In this exercise we look at 8 elemental crystals. For each one, the Fermi velocity and density of states near the Fermi level were calculated with LDA, using FLEUR. A relaxation with r2SCAN provided the crystal structures for these calculations.

| crystal | structure | mean Fermi velocity (×10⁵ m/s) | DOS within 0.2 eV of the Fermi level (states/eV per atom) |
|---|---|---|---|
| Ni | fcc | 2.722 | 1.759 |
| Ir | hcp | 5.328 | 1.167 |
| Ta | fcc | 5.579 | 1.255 |
| Cu | fcc | 10.947 | 0.298 |
| Ag | P6_3/mmc | 13.509 | 0.280 |
| Ag | bcc | 13.596 | 0.287 |
| Cd | hcp | 13.920 | 0.230 |
| Al | I4_1/amd | 14.085 | 0.488 |

Comparing the columns, crystals with a higher Fermi velocity mostly have a lower density of states near the Fermi level. Compare Al and Ag (P6_3/mmc). Al has the higher Fermi velocity, 14.085 ×10⁵ m/s against 13.509 ×10⁵ m/s. But its density of states near the Fermi level, 0.488 states/eV per atom, is higher than the 0.280 states/eV per atom of Ag (P6_3/mmc). The Fermi velocity ranges from 2.722 ×10⁵ m/s for Ni up to 14.085 ×10⁵ m/s for Al.